# Calculated density of states near the Fermi level and work function for films that contain rhodium

We calculated density of states near the Fermi level and work function for 6 films that contain rhodium with WC, using SIESTA. The table gives the results.

| crystal | crystal structure | film | DOS within 0.2 eV of the Fermi level (states/eV per atom) | work function (eV) |
|---|---|---|---|---|
| Al3Rh(110) | P4/mmm | 4.0 Å | 0.6 | 4.275 |
| PdPtRh2(110) | – | 8 Å, Pt at the surface | 2.0 | 5.348 |
| PdRh(110) | – | 8 Å, Pd at the surface | 1.7 | 5.054 |
| FePdRh2(110) | – | 8 Å, Fe at the surface | 1.3 | 4.511 |
| LaRhGe3(100) | I4mm | 8.8 Å | 0.5 | 3.981 |
| AgPdRh2(110) | – | 8 Å, Ag at the surface | 1.7 | 4.863 |

In most cases, the work function increases as the density of states near the Fermi level does. The density of states near the Fermi level ranges from 0.5 states/eV per atom for LaRhGe3(100) to 2.0 states/eV per atom for PdPtRh2(110).